For 16 crystals that contain oxygen, the table gives elastic constant C13 and transverse speed of sound. The values come from LDA calculations that I run in VASP.

```
crystal            C13 (GPa)  transverse speed of sound (km/s)
Ba2Pt3O8 (R-3m)         95.7                              1.93
TaAlO4 (I-4m2)         137.5                              3.33
ScIn3O6 (R3)           129.3                              3.25
SrO (NiAs type)         42.8                              3.14
GaCuO2 (P6_3/mmc)      121.8                              3.21
ZnO (P4_2/mnm)         135.6                              2.47
LuTaSi2O8 (I-4m2)      150.4                              3.92
Mg3ZnO4 (R-3m)          94.1                              4.95
ScZnInO4 (R3m)         105.5                              3.16
ScZnAlO4 (R3m)         141.8                              4.03
BaGaO2F (P4/mmm)        87.2                              3.58
Li2NbBiO6 (R3)          26.1                              2.34
HfSiO4 (I-4m2)         165.1                              3.29
LuYO3 (P3m1)           116.6                              2.63
Li2TaSbO6 (R3)         103.8                              4.00
BaScO2F (P4/mmm)        62.5                              3.86
```

I see no clear relation between the transverse speed of sound and the elastic constant C13 in this table. LuTaSi2O8 and BaScO2F have nearly the same transverse speed of sound, 3.92 km/s and 3.86 km/s, but their elastic constant C13 differs clearly: 150.4 GPa against 62.5 GPa.